### Crystals that contain molybdenum: computed band gaps

The table below lists the band gaps of 12 crystals that contain molybdenum, calculated with PBE in GPAW. Prior to these calculations, the geometries were relaxed using another method, rev-vdW-DF2. The column with the mean atomic mass is derived from the formula, not from the calculated results. It should be kept in mind that PBE usually underestimates band gaps compared with measurement.

```json
[
  {"crystal": "MoSiN2Cl4 (Amm2)", "band gap (eV)": 1.745, "mean atomic mass (u)": 36.7},
  {"crystal": "VMoS4 (P-6m2)", "band gap (eV)": 0.000, "mean atomic mass (u)": 45.9},
  {"crystal": "MoSeS (P-6m2)", "band gap (eV)": 0.655, "mean atomic mass (u)": 69.0},
  {"crystal": "WMo3Se8 (Pmm2)", "band gap (eV)": 0.857, "mean atomic mass (u)": 92.0},
  {"crystal": "MoSnTe3S (P3m1)", "band gap (eV)": 0.000, "mean atomic mass (u)": 104.9},
  {"crystal": "WMoTeSe3 (P3m1)", "band gap (eV)": 0.727, "mean atomic mass (u)": 107.4},
  {"crystal": "VMo3Te8 (P-6m2)", "band gap (eV)": 0.000, "mean atomic mass (u)": 113.3},
  {"crystal": "ZrMoTe4 (P-6m2)", "band gap (eV)": 0.000, "mean atomic mass (u)": 116.3},
  {"crystal": "WMo3Te8 (Pmm2)", "band gap (eV)": 0.755, "mean atomic mass (u)": 124.4},
  {"crystal": "WMoTe4 (P-3m1)", "band gap (eV)": 0.719, "mean atomic mass (u)": 131.7},
  {"crystal": "WMoTe4 (C2/m)", "band gap (eV)": 0.785, "mean atomic mass (u)": 131.7},
  {"crystal": "WMoTe4 (Pmma)", "band gap (eV)": 0.772, "mean atomic mass (u)": 131.7}
]
```

The 3 crystals that contain sulfur have a mean band gap of 0.218 eV. For the remaining crystals it is 0.707 eV. Within this table, band gap cannot be predicted from mean atomic mass in any evident way.